Computed elastic constant C33, maximum zone-centre phonon frequency without LO shift, elastic constant C11 and shear modulus for crystals that contain germanium

We calculated the elastic constant C33, maximum zone-centre phonon frequency without LO shift, elastic constant C11 and shear modulus of 6 crystals that contain germanium with AM05, running the calculations in SIESTA. The table gathers the results.

```
crystal           C33 (GPa)  max. phonon at Γ, no LO shift (cm⁻¹)  C11 (GPa)  shear modulus (GPa)
KGeI2Br (P4/mmm)         51                                 73.80      49.46                11.81
Li2GeN2 (I4/mmm)        131                                923.59      58.10                10.55
GeSn2S3 (P-3m1)          94                                239.02     108.54                37.44
Ge3SeS2 (P-3m1)         105                                252.16     129.06                48.69
MgGeN2 (R3m)            289                                807.09     234.61                64.49
GeO2 (rutile)           488                                801.20     244.34               111.00
```

There is a tendency here, though not a strict law. A higher maximum zone-centre phonon frequency without LO shift generally goes with a higher elastic constant C33. Li2GeN2 and GeO2 run against this tendency. Li2GeN2 has the higher maximum zone-centre phonon frequency without LO shift of the two (923.59 cm⁻¹ and 801.20 cm⁻¹), while its elastic constant C33 is lower (131 GPa and 488 GPa). MgGeN2 and GeO2 have nearly the same maximum zone-centre phonon frequency without LO shift, 807.09 cm⁻¹ and 801.20 cm⁻¹, but clearly different elastic constant C33: 289 GPa against 488 GPa.